Point defects in crystals that contain hafnium: change in volume per atom and density of states near the Fermi level from calculations

For 6 point defects in crystals that contain hafnium we calculated the change in volume per atom and density of states near the Fermi level with r2SCAN in VASP, and the table collects the results.

```
crystal      crystal structure                                          defect  change in volume (%)  DOS within 0.4 eV of the Fermi level (states/eV per atom)
Zr2HfN3                  P-3m1                      Pb-doped, cell of 24 atoms                  3.60                                                       0.28
HfN                  NiAs type  25% Zr, −3% biaxial strain in the (0001) plane                  0.65                                                       0.27
Hf3CN2                    P2/m                                           25% O                  0.34                                                       0.27
Hf2Ta3Nb3C8                 Cm                                         12.5% O                  0.00                                                       0.28
Hf2Ge                   I4/mcm                      Si-doped, cell of 24 atoms                 −0.41                                                       0.38
ZrHfC2                  P4/mmm                                         12.5% O                 −0.97                                                       0.19
```

If you look for a relation between the density of states near the Fermi level and the change in volume per atom here, you won't find a clear one. For the 3 crystals that contain carbon, the density of states near the Fermi level averages 0.25 states/eV per atom, compared with 0.31 states/eV per atom for the remaining ones. The density of states near the Fermi level is highest for Si-doped Hf2Ge (0.38 states/eV per atom) and lowest for ZrHfC2 with 12.5% O (0.19 states/eV per atom).